For 9 films with (001) faces that contain silicon we compute the mean nearest-neighbour distance, surface energy and density of states near the Fermi level with PBEsol, using VASP, and collect the results in the table below.

| crystal | crystal structure | film | mean nearest-neighbour distance (Å) | surface energy (J/m²) | DOS within 0.2 eV of the Fermi level (states/eV per atom) |
|---|---|---|---|---|---|
| IrSi(001) | Pnma | 12.5 Å | 2.39 | 2.5 | 0.47 |
| Ni2SiGe(001) | P2_1/m | 17.0 Å | 2.29 | 1.6 | 0.35 |
| WMo2Si6(001) | Immm | 4.8 Å | 2.54 | 2.9 | 0.81 |
| NbPdSi(001) | Pnma | 14.8 Å | 2.50 | 2.5 | 0.67 |
| ReSi(001) | P2_13 | 4.8 Å | 2.40 | 2.2 | 0.68 |
| NbWSi4(001) | I4_1/amd | 8.0 Å | 2.53 | 2.4 | 0.44 |
| Si(001) | I4_1/amd | 4.6 Å | 2.41 | 1.1 | 0.42 |
| WSi2(001) | I4/mmm | 15.7 Å | 2.57 | 2.8 | 0.37 |
| Ru2Si(001) | Pnma | 11.1 Å | 2.42 | 2.7 | 0.84 |

The mean nearest-neighbour distance spans a range from 2.29 Å for Ni2SiGe(001) to 2.57 Å for WSi2(001). On the whole, the mean nearest-neighbour distance grows with the surface energy, although the trend admits exceptions. Compare IrSi(001) with Si(001). The surface energy of IrSi(001) is higher (2.5 J/m² against 1.1 J/m²), while its mean nearest-neighbour distance is smaller (2.39 Å against 2.41 Å).